**Films with (110) faces that contain sulfur: computed electron affinity and mean nearest-neighbour distance**

In the following table, 13 films with (110) faces that contain sulfur are compared by their electron affinity and mean nearest-neighbour distance, each value calculated with PBEsol in Quantum ESPRESSO.

```
crystal        crystal structure                     film  electron affinity (eV)  mean nearest-neighbour distance (Å)
Cu4SO(110)                 P-43m                    6.4 Å                     4.6                                1.923
Zn3SO2(110)               Cmc2_1                   15.3 Å                     4.8                                2.011
VGaS4(110)                  Cmcm                    5.6 Å                     3.8                                2.139
Zn2SO(110)                P4/mmm                    7.1 Å                     4.7                                2.180
CdZnS2(110)                I-42d                    6.0 Å                     3.9                                2.315
CdS(110)             zinc blende                   12.4 Å                     4.5                                2.484
MgS(110)               rock salt                   11.0 Å                     3.4                                2.493
PbS(110)               rock salt                    8.3 Å                     3.4                                2.732
Pb3SeS2(110)              I4/mmm                   11.9 Å                     3.4                                2.764
Pb5TeS4(110)                I4/m                   13.4 Å                     3.5                                2.770
Pb5Se4S(110)              I4/mmm                    6.1 Å                     3.2                                2.787
Ba3Sr2S5(110)                  –  11 Å, Sr at the surface                     2.5                                3.004
BaS(110)                       –  11 Å, Ba at the surface                     2.2                                3.071
```

At one end of the range lies Zn3SO2(110), with an electron affinity of 4.8 eV. At the other lies BaS(110), with 2.2 eV. On the whole, a larger electron affinity goes with a smaller mean nearest-neighbour distance in this table. Compared with VGaS4(110), CdS(110) has the larger electron affinity (4.5 eV against 3.8 eV). Even so, its mean nearest-neighbour distance is larger: 2.484 Å against 2.139 Å. Taken on their own, the 3 crystals that contain oxygen give a mean electron affinity of 4.7 eV, against 3.4 eV for the rest.